Results for films with (11-20) faces: work function and net spin moment per atom

We computed the work function and net spin moment per atom of 9 films with (11-20) faces at the r2SCAN level in VASP 6.6.1, and the table gathers the values. All structures were taken from an earlier relaxation with PBEsol.

\begin{tabular}{lrrrr}
\hline
crystal & crystal structure & film & work function (eV) & net moment per atom (μB) \\
\hline
CoRh(11-20) & R-3m & 5.2 Å & 4.4 & 1.56 \\
NiCu(11-20) & – & 7 Å, Cu at the surface & 4.3 & 0.24 \\
Ni(11-20) & hcp & 7.3 Å & 4.2 & 0.75 \\
EuZn2AsP(11-20) & P3m1 & 6.1 Å & 3.4 & 1.40 \\
Cr2SbTe(11-20) & P-6m2 & 8.0 Å & 4.6 & 1.75 \\
CoCuPt(11-20) & P3m1 & 6.6 Å & 4.7 & 0.79 \\
CaMn2P2(11-20) & P-3m1 & 3.7 Å & 3.4 & 1.40 \\
CrTe(11-20) & NiAs type & 4.0 Å & 4.4 & 2.00 \\
CoNiCu(11-20) & P3m1 & 6.2 Å & 4.4 & 0.88 \\
\hline
\end{tabular}

- The net spin moment per atom ranges from 0.24 μB for NiCu(11-20) to 2.00 μB for CrTe(11-20).
- Knowing the net spin moment per atom of a crystal in this set says little about its work function.
- The mean net spin moment per atom is 0.62 μB among the 3 entries that contain nickel and 1.48 μB among those that do not.